## Calculated volume per atom and elastic constant C44 for crystals of space group P3m1

For 18 crystals of space group P3m1, volume per atom and elastic constant C44 were calculated with PET-OMAD-S, using UPET 0.3.1. The table gives the results.

| crystal | volume per atom (Å³) | C44 (GPa) |
|---|---|---|
| SiC7 | 6.7 | 293.07 |
| TiNb2Mo3N6 | 10.0 | 231.27 |
| Ti2NbW3N6 | 9.9 | 226.14 |
| Ta2W3C2N3 | 10.4 | 211.35 |
| HfTa4WC6 | 11.0 | 209.90 |
| HfMoPC | 13.4 | 139.76 |
| HfTaNb2C2 | 14.3 | 47.38 |
| Mg3Sn3SeS5 | 21.0 | 46.39 |
| Cu2AgRu | 13.3 | 46.06 |
| GaBAs2 | 17.9 | 43.90 |
| Ag9Pd5 | 15.8 | 36.66 |
| GaAlP2 | 20.3 | 35.27 |
| Zn2BeS3 | 17.5 | 34.79 |
| AlMoN2 | 11.0 | 18.34 |
| GaIn3Sb4 | 33.1 | 17.37 |
| Hg8SeS7 | 25.7 | 11.28 |
| Mg3ZnHg2Se6 | 26.4 | 10.98 |
| Ge2SnPb3 | 33.6 | 10.47 |

The table shows a tendency: a higher elastic constant C44 goes mostly with a smaller volume per atom. Mg3Sn3SeS5 and AlMoN2 go against this. Mg3Sn3SeS5 has the higher elastic constant C44 (46.39 GPa against 18.34 GPa), yet its volume per atom is larger: 21.0 Å³ against 11.0 Å³. Of all entries, Ge2SnPb3 shows the largest volume per atom (33.6 Å³) and SiC7 the smallest (6.7 Å³). Mean volume per atom: 10.3 Å³ for the 4 crystals that contain nitrogen, 19.3 Å³ for the others.